For 13 crystals of space group Pm, the table gives the mean nearest-neighbour distance, lattice parameter b and formation energy as calculated with PBE+D3 in CP2K. The mean atomic mass follows from the formula and is not a calculated result.

\begin{tabular}{lrrrr}
\hline
crystal & mean atomic mass (u) & mean nearest-neighbour distance (Å) & b (Å) & formation energy (eV/atom) \\
\hline
Bi3SbTe6 & 151.43 & 3.096 & 4.420 & -0.23 \\
InBiSb6Te12 & 129.28 & 3.048 & 4.355 & -0.17 \\
AlIn7Sb7As & 109.87 & 2.767 & 4.604 & -0.13 \\
Al3Ga3Sb4As2 & 77.25 & 2.578 & 4.282 & -0.23 \\
AlGa2InBi2As2 & 106.13 & 2.577 & 4.355 & -0.14 \\
AlGa2InBiSbAs2 & 95.23 & 2.565 & 4.319 & -0.19 \\
SiGeSn2 & 84.53 & 2.546 & 4.333 & 0.11 \\
Al2Ga2Sb3P & 73.71 & 2.536 & 4.246 & -0.20 \\
AlIn5Sb4AsN & 98.09 & 2.530 & 4.348 & -0.03 \\
Al2Ga2Sb2AsP & 67.85 & 2.483 & 4.172 & -0.27 \\
Ga2In2AsP3 & 67.12 & 2.438 & 4.057 & -0.33 \\
Si2Ge3Sn2C & 65.44 & 2.242 & 3.959 & 0.27 \\
InB3Sb2P2 & 56.59 & 2.072 & 3.332 & 0.15 \\
\hline
\end{tabular}

A larger lattice parameter b mostly goes with a higher mean atomic mass. AlIn7Sb7As runs against this tendency: its lattice parameter b is larger than that of Bi3SbTe6 (4.604 Å vs. 4.420 Å), but its mean atomic mass is lower (109.87 u vs. 151.43 u). The lattice parameter b ranges from 3.332 Å for InB3Sb2P2 to 4.604 Å for AlIn7Sb7As. Not all of these crystals are necessarily accessible in practice. Some exist only on paper, and the calculations do not settle this.